## Calculated longitudinal speed of sound, band gap and bulk modulus for crystals of space group Amm2

For this exercise we calculated the longitudinal speed of sound, band gap and bulk modulus of 9 crystals of space group Amm2 with PBEsol, using Quantum ESPRESSO 7.5, and collected the results in the table. No calculation is behind the mean atomic mass. The formula of each crystal determines it.

| crystal | mean atomic mass (u) | longitudinal speed of sound (km/s) | band gap (eV) | bulk modulus (GPa) |
|---|---|---|---|---|
| TiSi3C4 | 22.5 | 10.19 | 1.39 | 203.3 |
| ZrPN3 | 32.8 | 8.10 | 0.58 | 169.9 |
| Al4P3N | 26.9 | 8.03 | 0.00 | 97.7 |
| Li2TaNbO6 | 38.4 | 4.53 | 3.41 | 73.7 |
| GaIn3P4 | 67.3 | 5.02 | 0.54 | 69.7 |
| GaIn3Sb2P2 | 90.0 | 4.11 | 0.00 | 54.0 |
| MgZnCd2Se4 | 78.8 | 3.92 | 0.95 | 53.6 |
| ZnCd3TeSe2S | 90.0 | 3.64 | 0.00 | 50.8 |
| GaIn3Sb4 | 112.7 | 3.58 | 0.00 | 43.9 |

No crystal in the table exceeds TiSi3C4 in longitudinal speed of sound (10.19 km/s), and none falls below GaIn3Sb4 (3.58 km/s). In most cases, the crystal with the higher bulk modulus also has the higher longitudinal speed of sound. Compare Li2TaNbO6 with GaIn3P4. Although Li2TaNbO6 has the higher bulk modulus of the two (73.7 GPa against 69.7 GPa), its longitudinal speed of sound of 4.53 km/s is lower than the 5.02 km/s of GaIn3P4. Averaged over the 3 crystals that contain indium, the longitudinal speed of sound is 4.24 km/s. For the remaining crystals the average is 6.40 km/s.